For each of 18 crystals of space group Cm that contain sulfur, the table gives effective hole mass and mean nearest-neighbour distance. The values come from calculations with PBE+D3(BJ), carried out in VASP 6.6.1.

| crystal | hole mass (mₑ) | mean nearest-neighbour distance (Å) |
|---|---|---|
| Si2SeS3 | 1.6 | 2.166 |
| Si2Se3S | 1.4 | 2.221 |
| Ga4Se3S | 0.3 | 2.422 |
| W5Se4S6 | 0.7 | 2.438 |
| W4Se3S5 | 0.7 | 2.438 |
| Al6Te2Se3S | 0.4 | 2.459 |
| Pt2Sn2SeS7 | 0.6 | 2.460 |
| Mo3TeSe4S | 0.9 | 2.504 |
| HfPtSe3S | 0.6 | 2.509 |
| ZrHf2SeS5 | 0.6 | 2.547 |
| ZrHf3Se2S6 | 0.3 | 2.559 |
| Hf5Se4S6 | 0.6 | 2.566 |
| Zr2Hf2Se3S5 | 0.3 | 2.571 |
| HfSeS | 0.4 | 2.573 |
| Zr4Se3S5 | 0.5 | 2.580 |
| Sn5Se3S7 | 0.5 | 2.610 |
| In6Te4SeS | 0.3 | 2.767 |
| In6Te5S | 0.2 | 2.804 |

- Of all entries, In6Te5S has the largest mean nearest-neighbour distance, 2.804 Å, and Si2SeS3 the smallest mean nearest-neighbour distance, 2.166 Å.
- Crystals with a larger effective hole mass tend to have a smaller mean nearest-neighbour distance.
- The tendency does not hold in every case. Compare Hf5Se4S6 and Ga4Se3S: the former has the larger effective hole mass (0.6 mₑ against 0.3 mₑ), but its mean nearest-neighbour distance is larger (2.566 Å against 2.422 Å).
- Effective hole mass: 0.5 mₑ (Sn5Se3S7) against 0.3 mₑ (ZrHf3Se2S6). Mean nearest-neighbour distance: 2.610 Å (Sn5Se3S7) against 2.559 Å (ZrHf3Se2S6). Here too the effective hole mass of Sn5Se3S7 is larger and its mean nearest-neighbour distance is larger, contrary to the tendency.